Listed are 8 films with (010) faces. For each, band gap and ionisation energy were calculated with optB88-vdW, using VASP. All structures had been relaxed beforehand using PBEsol.

```
crystal,crystal structure,film,band gap (eV),ionisation energy (eV)
Sc2InN3(010),Immm,9.1 Å,1.22,4.34
GeSnTeSe(010),R3m,6.3 Å,0.35,4.73
Sn2TeS(010),Cm,8.5 Å,0.71,4.75
AlBN2(010),Cm,8.2 Å,1.97,5.04
In3As2P(010),Imm2,19.2 Å,0.45,5.09
Al2In3SbAs4(010),Cm,8.5 Å,1.06,5.22
Ge5Te2Se2S(010),Cm,4.0 Å,1.39,5.22
AlGa2As3(010),Imm2,18.1 Å,0.89,5.28
```

The highest ionisation energy in the table is that of AlGa2As3(010) (5.28 eV), the lowest that of Sc2InN3(010) (4.34 eV). No clear dependence of ionisation energy on band gap is apparent in these data.